Density, bulk modulus, Poisson's ratio and transverse speed of sound of crystals that contain sodium

This table brings together 11 crystals that contain sodium and reports their density, bulk modulus, Poisson's ratio and transverse speed of sound, which we compute with r2SCAN+D3(BJ) in GPAW.

\begin{tabular}{lrrrrr}
\hline
crystal & structure & density (g/cm³) & bulk modulus (GPa) & Poisson's ratio & transverse speed of sound (km/s) \\
\hline
Na2Ag2TeSe & P4mm & 5.6 & 39.83 & 0.3126 & 1.74 \\
KNaTe & P4/nmm & 3.1 & 19.62 & 0.2699 & 1.86 \\
NaSnP & P6\_3mc & 3.8 & 36.65 & 0.2324 & 2.49 \\
K3NaH4 & Pm-3m & 1.5 & 17.22 & 0.1938 & 2.97 \\
KNaH2 & P4/mmm & 1.5 & 19.31 & 0.1860 & 3.22 \\
KNa3H4 & Pm-3m & 1.5 & 21.93 & 0.1753 & 3.52 \\
NaF & rock salt & 2.9 & 56.91 & 0.2345 & 3.56 \\
Na4HF3 & Pm-3m & 2.5 & 47.98 & 0.2204 & 3.60 \\
Na2HF & P4/mmm & 2.2 & 39.81 & 0.2017 & 3.68 \\
Na4H3F & Pm-3m & 1.8 & 32.43 & 0.1834 & 3.77 \\
NaH & rock salt & 1.5 & 26.24 & 0.1547 & 3.97 \\
\hline
\end{tabular}

On the whole, the transverse speed of sound falls as the Poisson's ratio rises: where the Poisson's ratio is higher, the transverse speed of sound is mostly lower. One exception involves NaF and K3NaH4. Although NaF has the higher Poisson's ratio, with 0.2345 against 0.1938, its transverse speed of sound of 3.56 km/s is higher than that of K3NaH4, 2.97 km/s. NaH has the highest transverse speed of sound in the table, 3.97 km/s, and Na2Ag2TeSe the lowest, 1.74 km/s.